## Crystals of space group Amm2 that contain phosphorus: formation energy, band gap and mean nearest-neighbour distance

We have now calculated the formation energy, band gap and mean nearest-neighbour distance for 10 crystals of space group Amm2 that contain phosphorus, using rVV10 in the unnamed plane-wave code, and the results are collected in the table.

```
crystal   formation energy (eV/atom)  band gap (eV)  mean nearest-neighbour distance (Å)
InB2PN2                       0.0086            0.5                               1.6214
AlBP2                         0.0848            0.8                               2.0018
GaB2Sb2P                      0.6426            0.0                               2.1010
GaB2PN2                      -0.2547            1.1                               1.5884
AlB2PN2                      -0.5138            1.0                               1.5820
B3SbP4                        0.5715            0.0                               1.9791
AlBPN                        -0.2006            0.0                               1.7771
GaBPN                         0.1922            0.0                               1.8056
AlB2P3                        0.0489            0.9                               1.9278
InB3P4                        0.4174            0.0                               1.9739
```

Along AlB2PN2 1.0 eV, GaB2PN2 1.1 eV, InB2PN2 0.5 eV, where only one element moves down its group, the band gap shows no steady trend. On the whole, the band gap goes down as the formation energy goes up, although some crystals may not fit the trend. The trend does not hold for AlBP2 compared with AlBPN. With 0.0848 eV/atom against -0.2006 eV/atom, AlBP2 has the higher formation energy, but its band gap of 0.8 eV is larger than that of AlBPN, which is 0.0 eV.